## Distance to the site's neighbours and change in volume per atom for point defects in crystals that contain arsenic

This table gives the distance to the site's neighbours and change in volume per atom of 15 point defects in crystals that contain arsenic. Every value was computed with GFN1-xTB using tblite.

```
crystal      crystal structure                                                              defect  mean distance to neighbours (Å)  change in volume (%)
In7As4P3                    R3                                          Te-doped, cell of 28 atoms                             2.85                  2.12
Al7GaAs8                 P-4m2                                          Pb-doped, cell of 32 atoms                             2.80                  2.92
AlGa4As5                  Imm2                                          Sn-doped, cell of 30 atoms                             2.70                  1.12
Al2Ga2InAs5                R3m                                                            16.7% Sn                             2.68                  0.63
Ga4As3P                   P3m1                                          Sn-doped, cell of 32 atoms                             2.67                  1.00
Al2Ga4As5P                P3m1                                          In-doped, cell of 36 atoms                             2.66                  0.22
Al2GaAsP2                 Imm2                                          Sn-doped, cell of 30 atoms                             2.65                  1.24
In6SbAs2P3                P31m                                           S-doped, cell of 36 atoms                             2.61                  0.40
Al2GaAs3                 I-4m2                                                             16.7% S                             2.48                  2.37
Al3In2As3P2                R3m                                           S-doped, cell of 30 atoms                             2.40                  0.48
Al2Ga3As5                 Imm2                                          Si-doped, cell of 30 atoms                             2.37                  0.82
In6As5N                   P31m                                          Sn-doped, cell of 36 atoms                             2.15                 -2.16
AlGa2AsP2                 Imm2                                           N-doped, cell of 30 atoms                             2.12                 -3.35
Al4AsP3                  I-42m  C-doped, −0.5% biaxial strain in the (001) plane, cell of 32 atoms                             2.11                 -1.58
Al4As3P                   Amm2                                                             16.7% C                             2.08                 -5.85
```

Pb-doped Al7GaAs8 has the largest change in volume per atom in the table, at 2.92 %, and Al4As3P with 16.7% C the smallest, at -5.85 %. Crystals with a larger change in volume per atom mostly have a larger distance to the site's neighbours as well, though not without exceptions. Al2GaAs3 with 16.7% S and Al2Ga2InAs5 with 16.7% Sn run against this tendency: Al2GaAs3 with 16.7% S has the larger change in volume per atom of the two (2.37 % against 0.63 %), yet its distance to the site's neighbours is smaller (2.48 Å against 2.68 Å). The comparison of Si-doped Al2Ga3As5 with In-doped Al2Ga4As5P runs against the tendency too: change in volume per atom is 0.82 % for Si-doped Al2Ga3As5 and 0.22 % for In-doped Al2Ga4As5P, so Si-doped Al2Ga3As5 has the larger change in volume per atom, but distance to the site's neighbours is 2.37 Å for Si-doped Al2Ga3As5 and 2.66 Å for In-doped Al2Ga4As5P, which makes it smaller for Si-doped Al2Ga3As5.